Calculated ionisation energy, band gap, electron affinity and mean nearest-neighbour distance for films that contain germanium

The numbers in this table are calculated, not measured: ionisation energy, band gap, electron affinity and mean nearest-neighbour distance for 9 films that contain germanium, from r2SCAN runs in VASP 6.6.1.

| crystal | crystal structure | film | ionisation energy (eV) | band gap (eV) | electron affinity (eV) | mean nearest-neighbour distance (Å) |
|---|---|---|---|---|---|---|
| Al4GeO8(001) | C2/m | 15.2 Å | 6.870 | 2.77 | 4.1 | 1.7830 |
| Li2GePbS4(100) | I-42m | 16.2 Å | 6.476 | 2.25 | 4.2 | 2.3720 |
| GeO2(110) | I-42d | 5.4 Å | 8.345 | 2.93 | 5.4 | 1.6953 |
| Ge3Sn2Te4Se(11-20) | R3m | 8.5 Å | 4.836 | 0.81 | 4.0 | 2.7581 |
| CsGeBr2Cl(010) | Cm | 8.0 Å | 6.153 | 3.48 | 2.7 | 2.6693 |
| TiGeO4(010) | Cmmm | 6.5 Å | 8.218 | 2.21 | 6.0 | 1.8445 |
| Ge3N4(0001) | P6_3/m | 7.7 Å | 6.176 | 1.15 | 5.0 | 1.7937 |
| CdGeAs2(110) | I-42d | 4.2 Å | 5.540 | 1.15 | 4.4 | 2.4146 |
| AlGeP(11-20) | P3m1 | 7.8 Å | 5.285 | 0.72 | 4.6 | 2.3499 |

TiGeO4(010) comes out with the largest electron affinity, 6.0 eV. The smallest electron affinity belongs to CsGeBr2Cl(010), at 2.7 eV. Electron affinity and mean nearest-neighbour distance tend to move in opposite directions here: where the electron affinity is larger, the mean nearest-neighbour distance is mostly smaller. Compare AlGeP(11-20) with Al4GeO8(001): electron affinity is 4.6 eV and 4.1 eV, mean nearest-neighbour distance is 2.3499 Å and 1.7830 Å. So AlGeP(11-20) has the larger electron affinity but the larger mean nearest-neighbour distance. Among the crystals, 3 contain oxygen. Their mean electron affinity is 5.2 eV, against 4.2 eV for the remaining ones.